**Table: density and band gap for crystals of space group C2/m that contain sulfur**

We ran r2SCAN+rVV10 calculations in the unnamed code on 8 crystals of space group C2/m that contain sulfur and collected their density and band gap in the table below.

| crystal | density (g/cm³) | band gap (eV) |
|---|---|---|
| ZrSeS | 4.61 | 0.90 |
| HfPtS4 | 6.63 | 0.77 |
| TiPtS4 | 5.28 | 0.44 |
| Bi4Sb2Te8S | 7.09 | 0.42 |
| HfSnSeS3 | 5.50 | 0.16 |
| TiNb2SnSe4S4 | 5.09 | 0.00 |
| Zn2SeS | 5.80 | 0.00 |
| Ga4Te3S3 | 5.24 | 0.00 |

As far as this table goes, the band gap and the density are not related in any obvious way.